Calculated basal-plane phonon-limited resistivity at 300 K, shear modulus and elastic constant C11: crystals that contain aluminium

Below are basal-plane phonon-limited resistivity at 300 K, shear modulus and elastic constant C11 for 14 crystals that contain aluminium. The values were computed with r2SCAN, using the unnamed code.

```
crystal,structure,basal-plane phonon-limited resistivity at 300 K (μΩ cm),shear modulus (GPa),C11 (GPa)
TiNbAlC,P-6m2,19.2,123,336.17
TaAlCoNi,P4mm,16.9,100,313.78
Al2CuIr,P4/mmm,11.3,90,282.65
AlNiRh,P3m1,7.8,88,335.75
TiAlMo2,P4/mmm,40.4,81,254.79
TiTaAlMo,P4mm,35.6,80,276.87
TiAl,P4/mmm,14.5,79,213.35
AlRh,NiAs type,11.3,74,280.49
Al3NiPtRh,P4mm,12.8,70,255.05
TaAlNiCu,P4mm,17.4,70,223.81
TiAl2Ag,P-6m2,18.2,67,191.10
TiAl2Ag,P4/mmm,26.0,67,192.50
TiAl,NiAs type,28.8,53,149.80
Al3Ag,I4/mmm,5.8,30,167.28
```

No clear connection between basal-plane phonon-limited resistivity at 300 K and elastic constant C11 is apparent here. Basal-plane phonon-limited resistivity at 300 K: maximum 40.4 μΩ cm (TiAlMo2), minimum 5.8 μΩ cm (Al3Ag).